### Calculated density of states near the Fermi level and work function for films that contain silicon

Here are 10 films that contain silicon with their density of states near the Fermi level and work function. The values come from PBEsol calculations run in Quantum ESPRESSO.

```
crystal          crystal structure                     film  DOS within 0.2 eV of the Fermi level (states/eV per atom)  work function (eV)
BaSi2(11-20)                     –  10 Å, Ba at the surface                                                       0.33                3.11
BaCa2Si3(100)                    –   7 Å, Ca at the surface                                                       0.64                3.51
TiSi2(001)                       –  11 Å, Ti at the surface                                                       0.58                3.79
HfTiSi2(100)                Pmn2_1                    7.4 Å                                                       0.60                3.83
ZrIr2MoSi2(010)             Pmc2_1                   14.5 Å                                                       0.70                3.90
W2MoSi6(100)                  Fmmm                    9.1 Å                                                       0.49                4.40
W3MoSi8(010)                  Immm                    7.8 Å                                                       0.54                4.51
TaIrSi(010)                   Pnma                    5.7 Å                                                       0.68                4.79
Ni2SiGe(100)                Pmn2_1                   10.1 Å                                                       0.38                4.79
TiRu2SiGe2(001)                  –  12 Å, Si at the surface                                                       0.48                5.01
```

The largest work function belongs to TiRu2SiGe2(001) (5.01 eV), the smallest to BaSi2(11-20) (3.11 eV). Work function and density of states near the Fermi level don't follow each other in any obvious way here.